### A table of volume per atom and band gap for crystals that contain potassium

What follows is a table of 16 crystals that contain potassium together with their volume per atom and band gap. The values are not measured but calculated, using PBE as implemented in VASP 6.6.1.

| crystal | structure | volume per atom (Å³) | band gap (eV) |
|---|---|---|---|
| KLaSn2O6 | I-42m | 13.739 | 1.39 |
| KLiF2 | P4/mmm | 15.725 | 5.57 |
| CsKFe4As4 | Cmmm | 21.212 | 0.00 |
| KLiZrS3 | Cmcm | 22.486 | 1.36 |
| KHf2AlS5O | Amm2 | 22.922 | 1.07 |
| K2Ta2P3Cl3 | Amm2 | 23.284 | 0.00 |
| K2Na2Pb2PN3 | Fmm2 | 24.090 | 0.00 |
| K2LaLuS4 | C2/m | 27.229 | 2.47 |
| K6TaNbS16 | C2 | 27.532 | 0.68 |
| K2Hg3Ge2S8 | C2 | 28.016 | 1.56 |
| K2NaAu3Sb2 | R-3m | 30.366 | 0.87 |
| K6TaNbSe16 | C2 | 31.770 | 0.50 |
| Rb3KSeS4 | R3m | 34.398 | 1.46 |
| K4HgP2 | R-3m | 36.682 | 0.94 |
| K3IBr2 | P-3m1 | 40.494 | 3.68 |
| K6HgTe4 | P6_3mc | 41.810 | 1.32 |

Among these crystals the volume per atom is largest for K6HgTe4, at 41.810 Å³, and smallest for KLaSn2O6, at 13.739 Å³. As far as this set of crystals is concerned, the volume per atom gives no clear indication of the band gap. Among the 3 crystals that contain mercury, the volume per atom is 35.503 Å³ on average, while the remaining crystals give a mean of 25.788 Å³.